Crystals that contain tin: minimum direct gap and shear modulus

I computed minimum direct gap and shear modulus for 11 crystals that contain tin with rVV10, using the unnamed plane-wave code. The results are in the table. The mean atomic mass is not a calculated result. It follows from the formula.

| crystal | structure | mean atomic mass (u) | minimum direct gap (eV) | shear modulus (GPa) |
|---|---|---|---|---|
| SnAs2H22C16Br6F2 | P-1 | 20 | 1.568 | 4 |
| Sn3I5Br | P3m1 | 119 | 1.508 | 7 |
| SnPb2I6 | P-3m1 | 144 | 1.781 | 8 |
| Ge3SnI8 | R-3m | 113 | 1.678 | 9 |
| Cu2SnCl6 | R-3 | 51 | 0.230 | 9 |
| SnO | Pmn2_1 | 67 | 2.071 | 12 |
| Ge2Sn2TeSe2S | Pm | 88 | 0.713 | 15 |
| ZrSn3S8 | P-3m1 | 59 | 1.352 | 22 |
| Pt2Sn3S10 | C2/m | 71 | 1.101 | 22 |
| GeSnSb4Te8 | R-3m | 121 | 0.193 | 22 |
| Ba2TiSnO6 | P4/mmm | 54 | 1.907 | 97 |

The shear modulus is highest for Ba2TiSnO6, with 97 GPa, and lowest for SnAs2H22C16Br6F2, with 4 GPa. Sorting by minimum direct gap gives no clear order in the shear modulus.